## Computed values of effective electron mass, minimum direct gap and effective hole mass for crystals of three elements

The table below lists the effective electron mass, minimum direct gap and effective hole mass of 7 crystals of three elements, as calculated with MS2 in GPAW 26.7.0. The geometries were taken from an earlier relaxation carried out with r2SCAN. The mean atomic mass is not a result of the calculations but follows directly from the chemical formula.

```
crystal   structure  electron mass (mₑ)  mean atomic mass (u)  minimum direct gap (eV)  hole mass (mₑ)
MnHO2        P2_1/c               1.629                  22.0                    1.704             3.1
LiInO2     I4_1/amd               0.289                  38.4                    2.819             0.9
CsAu3Te2      P-3m1               0.305                 163.2                    2.361             0.9
CdPbTe2         R3m               0.442                 143.7                    1.469             0.5
CdSnTe2         R3m               0.471                 121.6                    1.146             0.4
B2PN          P-4m2               0.350                  16.7                    1.753             0.4
GaBP2          P3m1               0.312                  35.6                    1.602             0.3
```

At one end of the range lies LiInO2, whose minimum direct gap of 2.819 eV is the largest in the table. At the other end lies CdSnTe2, with 1.146 eV. If the crystals are compared pairwise, the one with the larger effective electron mass mostly has the smaller minimum direct gap. An exception to this is found in MnHO2 and CdPbTe2. The effective electron mass of MnHO2 is larger (1.629 mₑ against 0.442 mₑ), yet its minimum direct gap is larger, at 1.704 eV compared with 1.469 eV.